# Calculated minimum direct gaps of crystals that contain aluminium

We report the minimum direct gaps of 16 crystals that contain aluminium, calculated at the HSEsol level with VASP 6.6.1. Crystal structures were relaxed beforehand with LDA. The formula alone determines the mean atomic mass listed in the table.

| crystal | mean atomic mass (u) | minimum direct gap (eV) |
|---|---|---|
| TaAlSi2O8 (I-4m2) | 32.7 | 6.140 |
| AlN (wurtzite) | 20.5 | 5.809 |
| YAlO3 (P3m1) | 32.8 | 4.897 |
| ScAlN2 (R3m) | 25.0 | 4.399 |
| AlCuO2 (P6_3/mmc) | 30.6 | 4.008 |
| ScAlCu2O4 (P-3m1) | 32.9 | 3.629 |
| NbAlO4 (P-4m2) | 30.6 | 3.603 |
| ZnAl2Se2S2 (Cmm2) | 48.8 | 3.122 |
| Al2AsP (P3m1) | 40.0 | 2.849 |
| YScAl2N4 (P2/m) | 30.5 | 1.686 |
| Al2InSb3 (P3m1) | 89.0 | 1.627 |
| Al3Sb2As (I-4m2) | 66.6 | 1.599 |
| Al3In2As5 (R3m) | 68.5 | 1.492 |
| AlIn2Sb3 (P3m1) | 103.7 | 1.163 |
| GaAlSb2 (P3m1) | 85.1 | 0.902 |
| Al3Ga3Sb5As (P3m1) | 81.2 | 0.281 |

Crystals with a higher mean atomic mass tend to have a smaller minimum direct gap. For YAlO3 and YScAl2N4, the trend is reversed: 32.8 u against 30.5 u in mean atomic mass, but 4.897 eV against 1.686 eV in minimum direct gap, so the minimum direct gap of YAlO3 is larger. The 5 crystals that contain antimony have a mean minimum direct gap of 1.114 eV, the others 3.785 eV. The mean atomic mass barely separates TaAlSi2O8 (32.7 u) from ScAlCu2O4 (32.9 u), whereas the minimum direct gap does (6.140 eV versus 3.629 eV).